Values for surface energy relative to the bulk and H2 and minimum direct gap of 7 films with (110) faces come from PBEsol calculations run in VASP 6.6.1.

| crystal | crystal structure | film | surface energy against bulk and H2 (J/m²) | minimum direct gap (eV) |
|---|---|---|---|---|
| C(110) | diamond | 10.1 Å, H-capped | -0.79 | 2.100 |
| SnC(110) | zinc blende | 3.6 Å, H-capped | -0.24 | 3.310 |
| SiC(110) | zinc blende | 6.2 Å, H-capped | -0.03 | 2.334 |
| Si(110) | diamond | 9.6 Å, H-capped | 0.18 | 0.934 |
| SiGe(110) | zinc blende | 5.9 Å, H-capped | 0.24 | 1.446 |
| SiSn(110) | zinc blende | 12.7 Å, H-capped | 0.32 | 0.923 |
| Ge(110) | diamond | 10.0 Å, H-capped | 0.34 | 1.020 |

Crystals with a higher surface energy relative to the bulk and H2 mostly have a smaller minimum direct gap. An exception: SnC(110) has a higher surface energy relative to the bulk and H2 than C(110) (-0.24 J/m², -0.79 J/m²), and still its minimum direct gap is larger (3.310 eV, 2.100 eV). The surface energy relative to the bulk and H2 ranges from -0.79 J/m² for C(110) to 0.34 J/m² for Ge(110). Split the table: the 3 crystals that contain carbon average -0.35 J/m² in surface energy relative to the bulk and H2, the others 0.27 J/m².